I ran r2SCAN+D3(BJ) calculations in GPAW for 8 crystals that contain carbon, and the table gives their band gap, density and volume per atom. The mean atomic mass in the table is not a result of the calculations. It follows from the formula of each crystal.

```
crystal             mean atomic mass (u)  band gap (eV)  density (g/cm³)  volume per atom (Å³)
Li4Al3GaC4 (P-43m)                 18.87          1.391              3.2                  9.84
BaAl2C2 (P-3m1)                    43.06          0.000              4.7                 15.23
CO2 (P6_322)                       14.67          6.234              2.8                  8.65
Hf2CS2 (I4/mmm)                    86.62          0.000              7.0                 20.42
Si3GeC4 (P-43m)                    25.62          1.962              4.0                 10.67
SiGe2C (P-6m2)                     46.34          0.000              3.5                 21.90
SiC (P6_3/mmc)                     20.05          1.419              2.0                 16.27
Si5Ge4C3 (P3m1)                    38.91          0.000              3.8                 16.88
```

The band gap and the mean atomic mass tend to move in opposite directions in this set. An exception to this is Si3GeC4. Its band gap (1.962 eV) is larger than that of Li4Al3GaC4 (1.391 eV), yet its mean atomic mass (25.62 u) is higher than the 18.87 u of Li4Al3GaC4.